Calculated outward shift of the neighbours and defect formation energy, selenium vacancies in crystals that contain selenium

Here we collect outward shift of the neighbours and defect formation energy of 11 selenium vacancies in crystals that contain selenium, each value calculated with PET-OMat-S+D3(BJ) using UPET 0.3.1.

| crystal | crystal structure | defect | mean outward shift of neighbours (Å) | defect formation energy (eV) |
|---|---|---|---|---|
| GaCuHg2Se4 | I-42m | Se vacancy, cell of 31 atoms | -0.306 | 1.763 |
| TiSn3Se4S4 | P3m1 | Se vacancy (site 3 of 4), cell of 47 atoms | 0.250 | 1.965 |
| InSe | P-6m2 | Se vacancy (site 1 of 2), cell of 31 atoms | -0.317 | 2.372 |
| Cd3Te2Se | P3m1 | Se vacancy, cell of 23 atoms | -0.128 | 2.562 |
| AlInSe2 | Cm | Se vacancy (site 1 of 6), cell of 35 atoms | 0.410 | 2.592 |
| Ga7InSe8 | P3m1 | Se vacancy (site 1 of 8), cell of 47 atoms | -0.360 | 2.848 |
| Mo4TeSe4S3 | Pm | Se vacancy (site 1 of 4), cell of 23 atoms | 0.012 | 2.954 |
| Ga8Te3Se3S2 | P3m1 | Se vacancy (site 2 of 3), cell of 47 atoms | -0.331 | 3.005 |
| WSeS | Pm | Se vacancy (site 3 of 4), cell of 23 atoms | -0.064 | 3.236 |
| WMoSe3S | P3m1 | Se vacancy (site 2 of 3), cell of 23 atoms | -0.056 | 3.287 |
| WMoSe4 | P-6m2 | Se vacancy (next to 3 W), cell of 23 atoms | -0.058 | 3.426 |

The defect formation energy spans from 1.763 eV for the Se vacancy in GaCuHg2Se4 to 3.426 eV for the Se vacancy in WMoSe4. We find no clear link between the outward shift of the neighbours and the defect formation energy for these crystals. Each defect is neutral, and its energy counts atoms exchanged with the pure elements.